The table lists 17 crystals that contain oxygen with their volume per atom and density, calculated with HSE06 in VASP. The mean atomic mass was obtained from the chemical formula rather than from the calculations.

```
crystal     structure  volume per atom (Å³)  density (g/cm³)  mean atomic mass (u)
GdO           WC type                  15.3             9.42                 86.62
PbO            P4/nmm                  20.2             9.16                111.60
SnO         CsCl type                  14.8             7.55                 67.35
CeO2         fluorite                  13.1             7.28                 57.37
ZnO         CsCl type                   9.3             7.26                 40.69
SnO            P4/nmm                  18.1             6.19                 67.35
BaO         rock salt                  21.6             5.89                 76.66
MnO         CsCl type                  10.4             5.68                 35.47
MnO           WC type                  11.1             5.32                 35.47
SrO         rock salt                  17.2             5.00                 51.81
MgO         rock salt                   9.2             3.62                 20.15
SiO         CsCl type                  10.9             3.35                 22.04
CaO         rock salt                  13.9             3.35                 28.04
MgO       zinc blende                  11.9             2.82                 20.15
SiO2         P4_32_12                  14.2             2.34                 20.03
SiO2            I-42d                  15.0             2.22                 20.03
Li2O     antifluorite                   7.9             2.10                  9.96
```

GdO has the highest density in the table, 9.42 g/cm³, and Li2O the lowest, 2.10 g/cm³. The mean atomic mass and the density tend to rise together: a higher mean atomic mass usually means a higher density. BaO and CeO2 go against this tendency: BaO has the higher mean atomic mass (76.66 u against 57.37 u), yet its density, 5.89 g/cm³, is lower than that of CeO2, 7.28 g/cm³. The volume per atom of BaO is 21.6 Å³, compared with 13.1 Å³ for CeO2. This explains why BaO is less dense despite its heavier atoms, because density equals mean atomic mass divided by volume per atom. A second case of this kind involves SrO and MnO (CsCl type). Here SrO has the higher mean atomic mass (51.81 u versus 35.47 u), and still the density of SrO, 5.00 g/cm³, is lower than that of MnO (CsCl type), 5.68 g/cm³. Density is the ratio of mean atomic mass to volume per atom. The atoms of SrO are heavier than those of MnO (CsCl type), but the volume per atom is larger by more: 17.2 Å³ against 10.4 Å³. Hence SrO is the less dense crystal. Replacing one element by the next one down its group does not shift the density the same way each time: MgO (rock salt) 3.62 g/cm³, CaO 3.35 g/cm³, SrO 5.00 g/cm³, BaO 5.89 g/cm³.